For 7 point defects in crystals that contain oxygen, the distance to the site's neighbours and change in volume per atom were calculated with PET-OMAD-S using UPET 0.3.1, and the results are gathered in the following table.

| crystal | crystal structure | defect | mean distance to neighbours (Å) | change in volume (%) |
|---|---|---|---|---|
| Ba2Ti6O13 | C2/m | 7.69% Cl | 2.46 | 6.67 |
| ZrHf2TiO8 | I-42m | La-doped, cell of 48 atoms | 2.43 | 3.28 |
| NbNO | P2_1/c | 12.5% P | 2.22 | 2.63 |
| InGaZnO4 | R3m | 25% F | 2.20 | 9.70 |
| LiTa2AgO6 | R3 | Mg-doped, cell of 40 atoms | 2.15 | 0.08 |
| Ta3SbO10 | Pmm2 | 5% F | 2.03 | 0.72 |
| ZnO | zinc blende | 12.5% H | 1.97 | −0.27 |

Looking across the table, the change in volume per atom is mostly larger where the distance to the site's neighbours is larger, even if this does not hold for every pair of crystals. An exception can be seen in La-doped ZrHf2TiO8 compared with InGaZnO4 with 25% F, since La-doped ZrHf2TiO8 has a larger distance to the site's neighbours (2.43 Å as opposed to 2.20 Å) but a smaller change in volume per atom (3.28 % as opposed to 9.70 %). Of all the crystals listed, InGaZnO4 with 25% F shows the largest change in volume per atom (9.70 %), while the smallest change in volume per atom belongs to ZnO with 12.5% H (−0.27 %).